**Data set on films with (11-20) faces: minimum direct gap and ionisation energy**

Listed below are 14 films with (11-20) faces and their minimum direct gap and ionisation energy, each computed in CP2K with PBEsol. The crystal structures used here had previously been relaxed with r2SCAN.

```
crystal             crystal structure    film  minimum direct gap (eV)  ionisation energy (eV)
LaAlO3(11-20)                    R-3c   5.4 Å                    3.797                   5.747
TiO2(11-20)                    P6_222  12.4 Å                    3.200                   7.339
Zn3SeS2(11-20)                   P3m1   3.9 Å                    2.714                   6.039
MgZnTe2(11-20)                   P3m1   6.6 Å                    2.340                   5.613
MgZnO2(11-20)                     R3m   4.8 Å                    1.973                   5.572
KLuS2(11-20)                     R-3m   6.0 Å                    1.857                   4.181
Ga2In3As3P2(11-20)                R3m   4.1 Å                    1.839                   5.245
Li5NCl2(11-20)                   R-3m   7.2 Å                    1.700                   3.704
SnPb2Se3(11-20)                 P-3m1   4.3 Å                    1.404                   4.660
Al2SbAs(11-20)                   P3m1   8.4 Å                    1.379                   5.081
Ga3In2As4P(11-20)                 R3m   8.2 Å                    1.113                   4.982
GaInAs2(11-20)                   P3m1   6.2 Å                    0.934                   5.256
AlGaAsN(11-20)                    R3m   5.4 Å                    0.590                   5.044
LiBC(11-20)                  P6_3/mmc   4.1 Å                    0.581                   4.051
```

The smallest minimum direct gap was calculated for LiBC(11-20), 0.581 eV, whereas LaAlO3(11-20) reaches the largest minimum direct gap in the set, 3.797 eV. When the crystals are compared in pairs, the one with the larger minimum direct gap usually also has the higher ionisation energy. This does not hold for KLuS2(11-20) compared with GaInAs2(11-20). With a larger minimum direct gap, 1.857 eV versus 0.934 eV, KLuS2(11-20) nonetheless has a lower ionisation energy, 4.181 eV versus 5.256 eV. Separating the 3 crystals that contain oxygen from the others gives mean minimum direct gaps of 2.990 eV and 1.496 eV, respectively.